We calculated minimum optical phonon frequency and maximum zone-centre phonon frequency without LO shift for 14 crystals of space group P3m1 with PBEsol, using GPAW 26.7.0, and put the results in the table below. The mean atomic mass is fixed by the formula alone and isn't an output of the calculations.

```
crystal,min. optical phonon at Γ (cm⁻¹),"max. phonon at Γ, no LO shift (cm⁻¹)",mean atomic mass (u)
Cd3HgTe4,20.57,153.52,131.03
InAuTe2,21.07,171.09,141.75
MgHgTeSe,25.84,280.72,107.87
Zn3TeSeS,42.04,303.85,72.46
ZnHgS2,38.61,326.32,82.52
Al2BiAs,40.76,349.22,84.47
MnFeNi,125.93,351.96,56.49
Mg4TeS3,36.76,387.38,40.12
Si2GeSn,56.44,431.95,61.88
InBP2,71.96,702.62,46.89
Si4Ge2SnC3,51.85,760.84,41.23
TaSi3C4,82.64,835.79,39.16
Si2SnC3,131.19,866.28,35.15
SiC2,221.96,1118.47,17.37
```

- The range of maximum zone-centre phonon frequency without LO shift runs from 153.52 cm⁻¹ for Cd3HgTe4 up to 1118.47 cm⁻¹ for SiC2.
- Crystals with a higher maximum zone-centre phonon frequency without LO shift mostly have a lower mean atomic mass.
- One exception is Al2BiAs against Zn3TeSeS: Al2BiAs has the higher maximum zone-centre phonon frequency without LO shift (349.22 cm⁻¹ versus 303.85 cm⁻¹), but its mean atomic mass is higher, 84.47 u versus 72.46 u.
- Likewise, for InBP2 and Mg4TeS3 the maximum zone-centre phonon frequency without LO shift is higher for InBP2 (702.62 cm⁻¹ vs. 387.38 cm⁻¹), while the mean atomic mass of InBP2 is higher, 46.89 u against 40.12 u.
- Take the 4 crystals that contain carbon: mean maximum zone-centre phonon frequency without LO shift 895.35 cm⁻¹. The others: mean maximum zone-centre phonon frequency without LO shift 345.86 cm⁻¹.

Not all of these crystals are known to be makeable. Some exist only on paper, and calculations like these don't settle the question.